### Crystals of three elements and their minimum direct gap, effective electron mass, formation energy and mean nearest-neighbour distance

So far, 10 crystals of three elements have been calculated with PBEsol in VASP, and their minimum direct gap, effective electron mass, formation energy and mean nearest-neighbour distance are listed in the table.

| crystal | minimum direct gap (eV) | electron mass (mₑ) | formation energy (eV/atom) | mean nearest-neighbour distance (Å) |
|---|---|---|---|---|
| YGa5N6 (P-3m1) | 0.80 | 0.2 | -0.3821 | 2.1555 |
| NaNbS3 (R3c) | 0.81 | 0.4 | -0.9180 | 2.3922 |
| LaAlP2 (P3m1) | 0.88 | 0.2 | -0.5928 | 2.4789 |
| YAgSe2 (P2_12_12_1) | 1.02 | 1.1 | -1.2105 | 2.7006 |
| Si3SnC4 (Amm2) | 1.26 | 0.3 | 0.0936 | 1.9151 |
| Y3ClO4 (P4/mmm) | 2.03 | 0.5 | -3.3479 | 2.3287 |
| Al3InO6 (Pc) | 3.58 | 0.3 | -2.6793 | 1.9029 |
| La4Zr3O12 (R-3) | 3.94 | 1.5 | -3.5709 | 2.1394 |
| Na6ICl5 (Cmmm) | 4.46 | 0.4 | -1.7327 | 2.7959 |
| Li2Si2O5 (Ccc2) | 5.28 | 0.6 | -2.7096 | 1.6867 |

Among these crystals, Li2Si2O5 has the largest minimum direct gap (5.28 eV) and YGa5N6 the smallest (0.80 eV). With some exceptions, the crystals whose minimum direct gap is larger show a lower formation energy. For Si3SnC4 and NaNbS3, things go the other way: Si3SnC4 leads in minimum direct gap with 1.26 eV against 0.81 eV, but its formation energy is higher, at 0.0936 eV/atom compared with -0.9180 eV/atom.